Crystals that contain iridium and their Fermi velocity, phonon-limited resistivity at 300 K and volume per atom

We calculated the Fermi velocity, phonon-limited resistivity at 300 K and volume per atom of 8 crystals that contain iridium with r2SCAN, using the unnamed code, and the results are listed below.

| crystal | structure | mean Fermi velocity (×10⁵ m/s) | resistivity from phonons at 300 K (μΩ cm) | volume per atom (Å³) |
|---|---|---|---|---|
| NiIrSi2 | Pmm2 | 5.636 | 26.3 | 12.473 |
| CuIr3 | P-6m2 | 4.176 | 16.0 | 13.731 |
| Ir2P | antifluorite | 11.198 | 3.8 | 14.231 |
| TiVIrMo | F-43m | 3.532 | 18.7 | 14.422 |
| TaAlIr2 | P4/mmm | 7.424 | 8.5 | 14.612 |
| TiAlIrW | F-43m | 3.214 | 36.1 | 14.736 |
| PtIrWMo | Pmmm | 5.204 | 14.1 | 14.983 |
| ZrIr3 | Cu3Au type | 5.331 | 9.3 | 15.463 |

Crystals with a higher Fermi velocity tend to have a lower phonon-limited resistivity at 300 K, though not in every case. The tendency does not hold for NiIrSi2 and CuIr3. The Fermi velocity of NiIrSi2 is 5.636 ×10⁵ m/s and that of CuIr3 is 4.176 ×10⁵ m/s, but the phonon-limited resistivity at 300 K of NiIrSi2 (26.3 μΩ cm) is higher than that of CuIr3 (16.0 μΩ cm).